**Films that contain carbon: ionisation energy, band gap, electron affinity and surface energy**

Recorded below are the ionisation energy, band gap, electron affinity and surface energy of 11 films that contain carbon. Every value was calculated with PBE using VASP.

```
crystal         crystal structure    film  ionisation energy (eV)  band gap (eV)  electron affinity (eV)  surface energy (J/m²)
Li2CO3(001)                  C2/c   8.7 Å                   6.017            5.0                     1.0                    0.2
BaCO3(11-20)                  R3m  10.8 Å                   5.099            3.9                     1.2                    0.4
HfC(110)              zinc blende   7.1 Å                   3.326            0.3                     3.0                    2.0
LiBC(11-20)              P6_3/mmc   6.9 Å                   4.483            1.1                     3.4                    2.8
MgSnTeC(11-20)                R3m   3.9 Å                   4.877            1.2                     3.7                    0.3
GePb2C(11-20)                 R3m   4.1 Å                   4.395            0.5                     3.9                    0.4
Ge3C(11-20)                  P3m1   7.3 Å                   4.475            0.2                     4.3                    0.3
Si5PbC6(10-10)               P31m   9.6 Å                   5.838            1.5                     4.3                    2.3
SiGe2C3(010)                   Cm   9.6 Å                   4.619            0.2                     4.5                    1.1
SiSnC2(11-20)                P3m1   8.4 Å                   4.819            0.3                     4.5                    1.6
Al2CO(100)                   Ima2   7.9 Å                   4.862            0.3                     4.5                    1.5
```

Of the crystals in the table, Li2CO3(001) has the highest ionisation energy, at 6.017 eV, and HfC(110) the lowest, at 3.326 eV. Sorting the table by ionisation energy shows the band gap increasing for the most part. The tendency fails for SiGe2C3(010) relative to GePb2C(11-20): the ionisation energy is higher for SiGe2C3(010) (4.619 eV, as against 4.395 eV), whereas the band gap is smaller (0.2 eV, as against 0.5 eV).